**Computed surface energy relative to the bulk and H2 and band gap for a set of films with (001) faces that contain silicon**

For 6 films with (001) faces that contain silicon we collect here the surface energy relative to the bulk and H2 and band gap, obtained from calculations with PBE in Quantum ESPRESSO.

| crystal | crystal structure | film | surface energy against bulk and H2 (J/m²) | band gap (eV) |
|---|---|---|---|---|
| Si(001) | C2/m | 11.1 Å, H-capped | -0.031 | 1.092 |
| Si3Ge(001) | Cmcm | 5.9 Å, H-capped | 0.134 | 1.528 |
| Si2Ge(001) | C2/m | 11.5 Å, H-capped | 0.160 | 0.946 |
| Si4Ge(001) | C2/m | 8.3 Å, H-capped | 0.385 | 1.512 |
| SiGeSn2(001) | C2/m | 7.5 Å, H-capped | 0.667 | 0.747 |
| SiSn(001) | Pmma | 12.2 Å, H-capped | 0.837 | 0.000 |

Of the crystals in the table, SiSn(001) has the highest surface energy relative to the bulk and H2, at 0.837 J/m², and Si(001) the lowest, at -0.031 J/m². The surface energy relative to the bulk and H2 and the band gap broadly run against each other: where the surface energy relative to the bulk and H2 is higher, the band gap is usually smaller. Compare Si3Ge(001) with Si(001). Although Si3Ge(001) has the higher surface energy relative to the bulk and H2 (0.134 J/m² versus -0.031 J/m²), its band gap of 1.528 eV is larger than that of Si(001), which is 1.092 eV.